Listed below are 11 point defects in crystals that contain nitrogen with their outward shift of the neighbours and maximum shift of a host atom. All values were calculated with PET-OMat-S in UPET.

| crystal | crystal structure | defect | mean outward shift of neighbours (Å) | max. shift of a host atom (Å) |
|---|---|---|---|---|
| YSc2InN4 | I-4m2 | Y-on-Sc antisite (site 1 of 2), cell of 32 atoms | 0.07 | 0.09 |
| HfMoCN | P3m1 | Hf-on-Mo antisite, cell of 36 atoms | 0.07 | 0.09 |
| ZrHf3N4 | Imm2 | Hf vacancy (site 1 of 2), cell of 39 atoms | 0.12 | 0.13 |
| YSc6InN8 | Cmmm | N vacancy (next to 2 In and 4 Sc), cell of 31 atoms | 0.02 | 0.15 |
| Al2GaN3 | P3m1 | Al vacancy (site 1 of 4), cell of 47 atoms | 0.21 | 0.22 |
| AlGa4InN6 | Cm | Ga vacancy (site 4 of 4), cell of 35 atoms | 0.21 | 0.28 |
| AlB5N6 | R3 | B vacancy (site 1 of 3), cell of 47 atoms | 0.15 | 0.39 |
| Al3PN2 | P3m1 | Al vacancy (site 3 of 6), cell of 35 atoms | 0.41 | 0.42 |
| NaCrN2 | I-42d | Na-on-Cr antisite, cell of 32 atoms | 0.46 | 0.51 |
| YSc2AlN4 | P2 | Al-on-Y antisite (site 2 of 2), cell of 32 atoms | −0.12 | 0.67 |
| Li3BN2 | I4_1/amd | Li vacancy (8-fold site), cell of 23 atoms | 0.02 | 1.25 |

Within this table, the maximum shift of a host atom gives no clear indication of the outward shift of the neighbours.